## Calculated values of lattice parameter a and density for crystals of space group P-42m that contain arsenic

We calculate the lattice parameter a and density of 8 crystals of space group P-42m that contain arsenic with PBEsol in Quantum ESPRESSO, and the table below gives the results.

| crystal | a (Å) | density (g/cm³) |
|---|---|---|
| Al4As2PN | 5.2756 | 3.4 |
| B4As2PN | 4.4306 | 4.5 |
| AlGa2InAs4 | 5.7595 | 5.0 |
| B4SbAs2P | 4.8326 | 5.1 |
| Ga4As2PN | 5.3042 | 5.2 |
| In4Sb2AsP | 6.2466 | 5.5 |
| In4As2PN | 5.7429 | 5.7 |
| Zn2CdAs2 | 5.9592 | 6.0 |

- The lattice parameter a ranges from 4.4306 Å for B4As2PN to 6.2466 Å for In4Sb2AsP.
- Crystals with a larger lattice parameter a mostly have a higher density as well.
- The tendency does not hold for AlGa2InAs4 and Ga4As2PN. Although AlGa2InAs4 has the larger lattice parameter a of the two, 5.7595 Å against 5.3042 Å, its density of 5.0 g/cm³ is lower than the 5.2 g/cm³ of Ga4As2PN.
- Going down the group in the series B4As2PN 4.4306 Å, Al4As2PN 5.2756 Å, Ga4As2PN 5.3042 Å, In4As2PN 5.7429 Å, the lattice parameter a increases at every step.